## Computed formation energy and minimum optical phonon frequency for a set of crystals that contain scandium

Calculations with PET-OMAD-S+D3(BJ) in UPET gave the formation energy and minimum optical phonon frequency of the 9 crystals that contain scandium shown below.

```
crystal           formation energy (eV/atom)  min. optical phonon at Γ (cm⁻¹)
ScB5N6 (P-62m)                        -1.075                           -302.1
Sc2AlB3N6 (P-6)                       -0.949                           -220.5
YSc2Al3N6 (Amm2)                      -1.583                           -189.8
ScGaSb2 (P3m1)                        -0.146                            -25.3
Sc5In3N8 (P3m1)                       -1.244                             73.7
YSc2GaN4 (Cmmm)                       -1.616                             88.8
YSc4N5 (Immm)                         -2.151                            167.8
Sc2Al3GaN6 (Cm)                       -1.434                            175.3
ScN (P6_3/mmc)                        -2.047                            279.9
```

At the two ends of the range in formation energy stand ScGaSb2, with -0.146 eV/atom, and YSc4N5, with -2.151 eV/atom. The formation energy and the minimum optical phonon frequency broadly move in opposite directions across the table. The trend does not hold for ScGaSb2 against ScB5N6. Although ScGaSb2 has a higher formation energy, -0.146 eV/atom compared with -1.075 eV/atom, its minimum optical phonon frequency of -25.3 cm⁻¹ is higher than the -302.1 cm⁻¹ of ScB5N6. For the 3 entries that contain yttrium, the mean formation energy comes to -1.783 eV/atom. For the rest it is -1.149 eV/atom.

Some frequencies in the table are negative. These represent imaginary frequencies, and they indicate that the structure cannot remain stable in this form.